**Table of band gaps, crystals of three elements**

We calculated band gaps for 11 crystals of three elements. The runs used AM05+U in VASP 6.6.1. Results are in the table. The crystal structures were relaxed beforehand with r2SCAN. Mean atomic mass is included for reference. It is derived from the formula alone.

```
crystal,structure,mean atomic mass (u),band gap (eV)
Si2CO6,C222,18.24,6.17
HfSi2O6,C222,36.74,5.16
Si2GeO6,C222,24.98,4.84
ZrAl2O5,Cmcm,28.15,4.80
Si2SnO6,C222,30.10,3.45
PbTiO3,P2_1/m,60.61,3.01
BaTiO3,Amm2,46.64,2.70
ScCuS2,I-42d,43.16,1.64
Hf3WO8,C2/m,70.61,0.00
Ti3WO8,C2/m,37.95,0.00
V3WO8,C2/m,38.72,0.00
```

The 3 crystals that contain tungsten have a mean band gap of 0.00 eV. The others average 3.97 eV. Crystals with a larger band gap mostly have a lower mean atomic mass. PbTiO3 and Ti3WO8 go against this. PbTiO3 has the larger band gap (3.01 eV against 0.00 eV), yet its mean atomic mass is higher: 60.61 u against 37.95 u.